Using SIESTA 5.4.2 and vdW-DF-C09, I worked out the mean nearest-neighbour distance and density of 7 crystals of space group Pmm2 that contain sulfur. The results are gathered in the table. The mean atomic mass in the table follows from the formula alone, not from any calculation.

| crystal | mean nearest-neighbour distance (Å) | mean atomic mass (u) | density (g/cm³) |
|---|---|---|---|
| WMo3S8 | 2.409 | 60.7 | 5.81 |
| ZrHfSO3 | 2.102 | 58.3 | 6.63 |
| ReMo3S8 | 2.401 | 60.9 | 5.89 |
| Sn2SeS | 2.925 | 87.1 | 5.56 |
| Ge2SeS | 2.631 | 64.1 | 4.90 |
| Nb3MoS8 | 2.449 | 52.6 | 4.73 |
| NbMo3S8 | 2.417 | 53.1 | 5.03 |

- The density and the mean nearest-neighbour distance largely move against each other: the higher the one, the smaller the other, as a rule.
- The rule does not hold for Sn2SeS compared with Nb3MoS8. Its density is higher (5.56 g/cm³ versus 4.73 g/cm³), but its mean nearest-neighbour distance is larger (2.925 Å versus 2.449 Å).
- Of all the crystals in the table, Sn2SeS has the largest mean nearest-neighbour distance, 2.925 Å. The smallest mean nearest-neighbour distance, 2.102 Å, belongs to ZrHfSO3.